The following table reports calculated values of the Poisson's ratio and mean nearest-neighbour distance for 18 crystals that contain fluorine, obtained at the SevenNet-l3i5 level in SevenNet 0.13.0.

```
crystal                   Poisson's ratio  mean nearest-neighbour distance (Å)
ZnPbPF (P4/nmm)                     0.409                               2.5238
Ag8OF3 (P-3m1)                      0.397                               2.4264
LiNb4O5F (P4/mmm)                   0.362                               2.1745
TiF2 (fluorite)                     0.358                               2.2468
NiF2 (rutile)                       0.347                               2.0251
Cs2HgPbF6 (P4/mmm)                  0.338                               2.5417
BaPbF4 (R-3m)                       0.330                               2.6176
Ge2OF5 (C2/m)                       0.312                               1.8594
MgZnF4 (I4_1md)                     0.310                               2.0236
RbBiF4 (R-3m)                       0.310                               2.4192
Cs2CdF4 (I4/mmm)                    0.307                               2.4776
BaSr3Cl4F4 (I4mm)                   0.306                               2.7397
YAl3F12 (Im-3m)                     0.305                               1.8282
CsPbIF2 (P4/mmm)                    0.304                               2.8835
La2HS2F (P-6m2)                     0.299                               2.6038
LuYF6 (P2/m)                        0.293                               2.2252
Sr2Ti2P2OF2 (I4/mmm)                0.285                               2.3780
KMgF3 (cubic perovskite)            0.234                               2.1940
```

The mean nearest-neighbour distances do not follow the Poisson's ratios in any recognisable way across these crystals. Although the Poisson's ratios of Cs2CdF4 (0.307) and YAl3F12 (0.305) are almost equal, their mean nearest-neighbour distances differ markedly, at 2.4776 Å and 1.8282 Å. KMgF3 has the lowest Poisson's ratio in the table, 0.234, whereas that of ZnPbPF, 0.409, is the highest.